The table lists the densities of 17 crystals of space group Im-3m, calculated with PBEsol in Quantum ESPRESSO. Unlike the calculated properties, the mean atomic mass requires nothing beyond the formula.

| crystal | mean atomic mass (u) | density (g/cm³) |
|---|---|---|
| Y4CuIr3 | 124.48 | 10.61 |
| YSc3Ag4 | 81.91 | 6.71 |
| Al3Ru4Si | 64.16 | 8.29 |
| ZrGa3Ir4 | 133.66 | 15.12 |
| Zr4Pt7Ge6 | 127.43 | 12.78 |
| Li7Mg | 9.11 | 0.75 |
| Pd3Sn7 | 115.02 | 8.66 |
| Tl4Pt | 202.52 | 11.97 |
| LiMg4B3N6 | 15.76 | 2.53 |
| Mg4AuRh3 | 75.37 | 8.30 |
| MoTe3O12 | 41.92 | 5.10 |
| LiMg7 | 22.13 | 1.68 |
| Ag4Pt | 125.31 | 9.71 |
| Mn3Ni5 | 57.28 | 8.36 |
| Al4Rh3Ir | 76.11 | 9.58 |
| Zr4Co7Ge6 | 71.37 | 8.55 |
| Mo3Sb7 | 114.02 | 8.73 |

The density is highest for ZrGa3Ir4 (15.12 g/cm³) and lowest for Li7Mg (0.75 g/cm³). There is a general tendency for the mean atomic mass to be higher where the density is higher. Compare Mn3Ni5 (density 8.36 g/cm³, mean atomic mass 57.28 u) with YSc3Ag4 (density 6.71 g/cm³, mean atomic mass 81.91 u). The density is higher for Mn3Ni5, but the mean atomic mass is lower, contrary to the tendency. Compared with Mn3Ni5, YSc3Ag4 has heavier atoms and nevertheless a lower density. This is explained by the volume per atom, which is 20.3 Å³ for YSc3Ag4 and 11.4 Å³ for Mn3Ni5. In the ratio of mass to volume, the volume difference dominates. The mean density is 1.65 g/cm³ for the 3 crystals that contain lithium and 9.46 g/cm³ for all others.